**Surface energy and mean nearest-neighbour distance of films with (11-20) faces that contain nitrogen**

The 11 films with (11-20) faces that contain nitrogen in the table come with their surface energy and mean nearest-neighbour distance. These are PET-OMAD-S results from UPET 0.3.1.

| crystal | crystal structure | film | surface energy (J/m²) | mean nearest-neighbour distance (Å) |
|---|---|---|---|---|
| In2SbN(11-20) | R3m | 3.9 Å | 0.215 | 2.26 |
| In5As3N2(11-20) | R3m | 4.0 Å | 0.333 | 2.28 |
| AlGaAsN(11-20) | R3m | 5.4 Å | 0.558 | 2.01 |
| B2PN(11-20) | R3m | 4.3 Å | 1.139 | 1.61 |
| ScInN2(11-20) | P3m1 | 7.1 Å | 1.510 | 2.05 |
| AlBN2(11-20) | R3m | 4.3 Å | 1.687 | 1.57 |
| Al3InN4(11-20) | P3m1 | 8.0 Å | 1.774 | 1.88 |
| Ti2PN(11-20) | R-3m | 9.5 Å | 1.859 | 2.16 |
| YScAlN3(11-20) | P3m1 | 6.4 Å | 2.006 | 2.01 |
| HfTiCN(11-20) | R3m | 6.3 Å | 3.264 | 2.01 |
| Ti4C3N(11-20) | R-3m | 4.5 Å | 3.899 | 2.08 |

The surface energy does not follow the mean nearest-neighbour distance in any obvious way. The mean nearest-neighbour distance ranges from 1.57 Å for AlBN2(11-20) to 2.28 Å for In5As3N2(11-20).